Below are maximum atomic spin moment, density and formation energy of 7 crystals of four elements. All values come from PBE+D3(BJ) calculations in the unnamed code.

| crystal | max. spin moment of an atom (μB) | density (g/cm³) | formation energy (eV/atom) |
|---|---|---|---|
| Ti2V2SeS7 (P3m1) | 0.655 | 4.00 | −1.16 |
| Ta3VSeS7 (P3m1) | 0.612 | 6.86 | −1.08 |
| ReMo3Se3S5 (P3m1) | 0.343 | 6.63 | −0.73 |
| ReW3Se3S5 (P3m1) | 0.353 | 8.58 | −0.66 |
| ReMoSeS3 (P3m1) | 0.349 | 7.22 | −0.64 |
| TiPt3Se7S (P3m1) | 0.122 | 8.37 | −0.58 |
| VReTe2S2 (P-6m2) | 0.709 | 7.52 | −0.30 |

VReTe2S2 has the highest formation energy in the table, −0.30 eV/atom. The lowest formation energy, −1.16 eV/atom, belongs to Ti2V2SeS7. Crystals with a higher density mostly have a higher formation energy. Against this tendency, ReW3Se3S5 has a higher density than VReTe2S2 (8.58 g/cm³ against 7.52 g/cm³) and still a lower formation energy (−0.66 eV/atom against −0.30 eV/atom). Of the crystals listed, 4 contain rhenium. Their mean formation energy is −0.58 eV/atom, compared with −0.94 eV/atom for the others.